The table lists the outward shift of the neighbours, defect formation energy and maximum shift of a host atom of 15 point defects in crystals that contain bismuth, calculated with MACE-MPA-0 in MACE 0.3.16.

| crystal | crystal structure | defect | mean outward shift of neighbours (Å) | defect formation energy (eV) | max. shift of a host atom (Å) |
|---|---|---|---|---|---|
| Mg14SiBi | Amm2 | Mg vacancy (site 6 of 7), cell of 31 atoms | -0.1 | 0.248 | 2.50 |
| Ba6Bi3O2 | I4/mmm | O vacancy, cell of 32 atoms | 0.2 | 4.266 | 0.37 |
| CaCdBi4O12 | Pm | O vacancy (site 2 of 8), cell of 35 atoms | 0.1 | 0.734 | 0.36 |
| CuBi | NiAs type | Bi-on-Cu antisite, cell of 32 atoms | 0.2 | 1.136 | 0.27 |
| Bi2SeO2 | I4/mmm | O vacancy, cell of 24 atoms | 0.2 | 3.228 | 0.23 |
| Bi3SbSe6 | – | Se vacancy (site 1 of 6), sheet, cell of 19 atoms | -0.1 | 1.550 | 0.22 |
| BiSbTe3 | – | Te vacancy (next to 1 Bi and 2 Sb), sheet, cell of 19 atoms | 0.0 | 1.081 | 0.20 |
| Ga2BiAs | P-4m2 | As-on-Bi antisite, cell of 32 atoms | -0.2 | -0.580 | 0.19 |
| KBi2 | cubic Laves | Bi vacancy, cell of 23 atoms | 0.0 | 0.328 | 0.18 |
| InNi2AuBi | P3m1 | Ni vacancy (next to 3 Au, 2 Bi, 3 In and 3 Ni), cell of 29 atoms | 0.0 | -0.205 | 0.18 |
| Bi3As5 | R3m | Bi-on-As antisite (next to 3 Bi), cell of 32 atoms | 0.2 | 0.528 | 0.17 |
| LaAl2BiO6 | I-42m | La vacancy, cell of 39 atoms | 0.1 | 10.542 | 0.16 |
| Bi2Te2Se | – | Te-on-Se antisite, sheet, cell of 35 atoms | 0.1 | 0.484 | 0.10 |
| K2Hg2BiSb | P-6m2 | Hg-on-Bi antisite, cell of 24 atoms | -0.1 | 0.236 | 0.08 |
| YPdBi | half-Heusler | Bi vacancy, cell of 23 atoms | 0.0 | 3.291 | 0.04 |

No tendency connects the outward shift of the neighbours with the maximum shift of a host atom among these crystals. With 2.50 Å, the Mg vacancy in Mg14SiBi has the largest maximum shift of a host atom of all, while the maximum shift of a host atom of the Bi vacancy in YPdBi, 0.04 Å, is the smallest in the table. Each defect is neutral, and its energy is stated for exchange of atoms with the pure elements.